Crystals that contain aluminium and their Fermi velocity, degree of spin polarisation near the Fermi level and density of states near the Fermi level

The Fermi velocity, degree of spin polarisation near the Fermi level and density of states near the Fermi level of 10 crystals that contain aluminium follow. They were calculated with GPAW 26.7.0, using PBEsol. A relaxation with PBE preceded these calculations.

\begin{tabular}{lrrr}
\hline
crystal & mean Fermi velocity (×10⁵ m/s) & degree of spin polarisation (\%) & DOS within 0.2 eV of the Fermi level (states/eV per atom) \\
\hline
AlCoAg2 (Heusler) & 2.6 & 70.14 & 1.2 \\
AlFeNiPt (F-43m) & 2.8 & 57.32 & 1.0 \\
AlCo2Cu (P3m1) & 2.7 & 56.66 & 0.9 \\
AlCo3 (P-3m1) & 2.5 & 48.58 & 1.1 \\
AlCoCuPt (P4mm) & 2.6 & 46.53 & 0.8 \\
AlFe3 (Fm-3m) & 2.5 & 45.45 & 0.9 \\
MnAl (P4/mmm) & 4.6 & 39.68 & 0.5 \\
AlCo (R-3m) & 3.3 & 35.71 & 0.9 \\
AlCoRu (I4mm) & 2.9 & 12.52 & 0.8 \\
Al2CoCu (P4/mmm) & 4.6 & 1.69 & 0.5 \\
\hline
\end{tabular}

AlCoAg2 has the highest degree of spin polarisation near the Fermi level in the table, 70.14 %. Al2CoCu has the lowest degree of spin polarisation near the Fermi level, 1.69 %. There is a positive tendency. Where the degree of spin polarisation near the Fermi level is higher, the density of states near the Fermi level is mostly higher too. Compare AlCoCuPt and AlCo. The degree of spin polarisation near the Fermi level of AlCoCuPt is higher: 46.53 % against 35.71 %. But its density of states near the Fermi level is lower: 0.8 states/eV per atom against 0.9 states/eV per atom.